### Point defects in crystals that contain sulfur: defect formation energy and density of states near the Fermi level

The table below lists the defect formation energy and density of states near the Fermi level of 9 point defects in crystals that contain sulfur, all calculated with PBE+D3(BJ) in GPAW 26.7.0.

| crystal | crystal structure | defect | defect formation energy (eV) | DOS within 0.4 eV of the Fermi level (states/eV per atom) |
|---|---|---|---|---|
| NbMo3Se3S5 | P3m1 | Se vacancy (site 1 of 3), cell of 35 atoms | 2.982 | 0.251 |
| TaWSe2S2 | P3m1 | W vacancy, cell of 23 atoms | 5.264 | 0.634 |
| TiS2 | CdI2 type | O interstitial, cell of 28 atoms | -0.224 | 0.174 |
| Ta2Mo2SeS7 | P3m1 | Mo vacancy (site 2 of 2), cell of 35 atoms | 6.219 | 0.398 |
| HfTeS | P-6m2 | Te-on-S antisite, cell of 24 atoms | 1.206 | 0.545 |
| TiSnSeS3 | Pm | S vacancy (site 1 of 3), cell of 23 atoms | 1.000 | 0.256 |
| TaMoSeS3 | P3m1 | Mo vacancy, cell of 23 atoms | 5.780 | 0.629 |
| PtSnSe3S | P3m1 | Cu interstitial, cell of 25 atoms | 0.748 | 0.240 |
| Hf2TaSeS5 | P3m1 | S vacancy (site 5 of 5), cell of 35 atoms | 3.400 | 0.247 |

As a rule, a higher density of states near the Fermi level goes along with a higher defect formation energy in this table, though it doesn't hold for every pair. One exception is the W vacancy in TaWSe2S2 compared with the Mo vacancy in Ta2Mo2SeS7: the density of states near the Fermi level of the W vacancy in TaWSe2S2 is higher (0.634 states/eV per atom against 0.398 states/eV per atom), but its defect formation energy is lower, at 5.264 eV against 6.219 eV.

All defects here are neutral. Their energies assume atoms are exchanged with the pure elements.